This page gives calculated formation energy and mean nearest-neighbour distance for 7 crystals that contain tin. The calculations were done in Quantum ESPRESSO 7.5 at the PBEsol level.

```
crystal    structure  formation energy (eV/atom)  mean nearest-neighbour distance (Å)
BaSn2PbO6       Pmm2                      −1.876                                 2.18
SnO2          P6_322                      −1.299                                 1.93
Sr2SnPbO6       I4/m                      −2.050                                 2.17
BaCaSn2O6     P4/mmm                      −2.236                                 2.19
SnSiO4          Pmmm                      −2.035                                 1.88
Sr2ZrSnO6     P4/mmm                      −2.809                                 2.21
CaSnN2          R-3m                       0.027                                 2.04
```

- On the whole, the mean nearest-neighbour distance and the formation energy move in opposite directions: a larger mean nearest-neighbour distance tends to come with a lower formation energy.
- The trend breaks for CaSnN2 and SnSiO4. CaSnN2 has a mean nearest-neighbour distance of 2.04 Å and SnSiO4 one of 1.88 Å, yet the formation energy is 0.027 eV/atom for CaSnN2 and −2.035 eV/atom for SnSiO4, so higher for CaSnN2.
- Of all crystals in the table, Sr2ZrSnO6 has the largest mean nearest-neighbour distance (2.21 Å) and SnSiO4 the smallest mean nearest-neighbour distance (1.88 Å).